## Lattice parameter c, mean nearest-neighbour distance, net spin moment per atom and Fermi velocity of crystals of the WC type that contain cobalt from calculation

This table holds calculated values, not measured ones: the lattice parameter c, mean nearest-neighbour distance, net spin moment per atom and Fermi velocity of 7 crystals of the WC type that contain cobalt, obtained with PBEsol in GPAW 26.7.0.

```
crystal,c (Å),mean nearest-neighbour distance (Å),net moment per atom (μB),mean Fermi velocity (×10⁵ m/s)
CdCo,4.42,2.7296,0.72,2.423
MgCo,4.26,2.6531,0.64,2.467
NbCo,4.21,2.6404,0.32,3.223
TaCo,4.14,2.6289,0.38,2.784
CoMo,4.17,2.5892,0.20,3.593
ZnCo,4.11,2.5309,0.63,2.629
AlCo,3.77,2.4491,0.30,4.409
```

The highest Fermi velocity in the table belongs to AlCo, at 4.409 ×10⁵ m/s, and the lowest to CdCo, at 2.423 ×10⁵ m/s. Crystals with a larger net spin moment per atom mostly have a lower Fermi velocity. Compare AlCo with CoMo. Although AlCo has the larger net spin moment per atom, 0.30 μB against 0.20 μB, its Fermi velocity of 4.409 ×10⁵ m/s is higher than that of CoMo, 3.593 ×10⁵ m/s.